Crystals of space group P4/mmm and their calculated minimum direct gap, effective hole mass, mean nearest-neighbour distance and density

The following values of minimum direct gap, effective hole mass, mean nearest-neighbour distance and density were obtained from PBEsol calculations in CP2K for 11 crystals of space group P4/mmm.

```
crystal     minimum direct gap (eV)  hole mass (mₑ)  mean nearest-neighbour distance (Å)  density (g/cm³)
Cs2SnPbCl6                    1.122            0.12                                3.030              3.8
Ca6BiPCl6                     1.764            0.35                                2.842              2.9
Ca6SbPCl6                     1.842            0.37                                2.837              2.6
SrMgS2                        1.503            0.42                                2.837              3.2
Ca6AsPCl6                     1.930            0.40                                2.826              2.5
K2HF                          3.934            1.17                                2.706              2.0
NbInPb2O6                     1.594            0.66                                2.164              8.5
ZrTiPb2O6                     2.146            0.41                                2.162              8.1
Ti2Ge3SnO9                    2.026            1.40                                2.086              5.3
La2ScAlO6                     2.689            0.74                                2.077              6.2
LuAl2BiO6                     2.731            0.95                                2.012              8.6
```

On the whole, a larger effective hole mass goes together with a smaller mean nearest-neighbour distance in this table. One exception concerns K2HF and ZrTiPb2O6. The effective hole mass is larger for K2HF (1.17 mₑ) than for ZrTiPb2O6 (0.41 mₑ), while the mean nearest-neighbour distance of K2HF, at 2.706 Å, is larger than that of ZrTiPb2O6, at 2.162 Å. The series Ca6AsPCl6 0.40 mₑ, Ca6SbPCl6 0.37 mₑ, Ca6BiPCl6 0.35 mₑ exchanges one element for the next heavier member of its group. At each step, the effective hole mass becomes smaller.